Calculated density and mean nearest-neighbour distance for crystals that contain boron

Values of density and mean nearest-neighbour distance for 7 crystals that contain boron are given below. They were computed with UPET using PET-MAD-S 1.6. Mean atomic mass is derived from the formula, not from the calculations.

\begin{tabular}{lrrrr}
\hline
crystal & structure & density (g/cm³) & mean atomic mass (u) & mean nearest-neighbour distance (Å) \\
\hline
Hg2B & rutile & 12.153 & 137.33 & 2.293 \\
B3Sb2P & I-4m2 & 5.418 & 51.15 & 2.138 \\
Ni4B3 & Pnma & 7.735 & 38.17 & 1.986 \\
Sc3InB2N6 & C2 & 3.943 & 29.61 & 1.738 \\
Mg3AlBS6 & Pmn2\_1 & 2.343 & 27.55 & 2.158 \\
AlGaB2N4 & Cm & 4.375 & 21.79 & 1.667 \\
B2PN & P3m1 & 3.135 & 16.65 & 1.696 \\
\hline
\end{tabular}

Of all entries, Hg2B has the largest mean nearest-neighbour distance, at 2.293 Å, and AlGaB2N4 the smallest, at 1.667 Å. Mean nearest-neighbour distance and mean atomic mass tend to rise together across the table. Mg3AlBS6 departs from the tendency relative to Ni4B3: mean nearest-neighbour distance 2.158 Å against 1.986 Å, mean atomic mass 27.55 u against 38.17 u. Its mean atomic mass is thus lower although its mean nearest-neighbour distance is larger.